**Crystals that contain tin, Fermi velocities**

For 11 crystals that contain tin I calculated the Fermi velocities with MS2, using GPAW 26.7.0. The results are in the table below. Before these calculations, the structures had been relaxed with r2SCAN. The mean atomic mass column comes from the chemical formula alone.

| crystal | mean Fermi velocity (×10⁵ m/s) | mean atomic mass (u) |
|---|---|---|
| GeSn (NiAs type) | 9.866 | 95.67 |
| MnPt2Sn (Heusler) | 7.742 | 140.95 |
| Rh2IrSn (I4/mmm) | 2.349 | 129.19 |
| CoCuSn2 (P-3m1) | 5.966 | 89.97 |
| SnTe (NiAs type) | 6.144 | 123.16 |
| SnTe (CsCl type) | 7.793 | 123.16 |
| MnPd2Sn (Heusler) | 7.847 | 96.62 |
| SnC (rock salt) | 6.676 | 65.36 |
| Pt3Sn (Cu3Au type) | 3.167 | 175.99 |
| TiSn (NiAs type) | 3.261 | 83.29 |
| MnAg2Sn (Heusler) | 8.414 | 97.35 |

Fermi velocity ranges from 2.349 ×10⁵ m/s for Rh2IrSn up to 9.866 ×10⁵ m/s for GeSn. Knowing the Fermi velocity of a crystal here tells you little about its mean atomic mass. I would not tell MnPt2Sn and MnPd2Sn apart by Fermi velocity (7.742 ×10⁵ m/s and 7.847 ×10⁵ m/s), but their mean atomic mass values, 140.95 u and 96.62 u, differ clearly.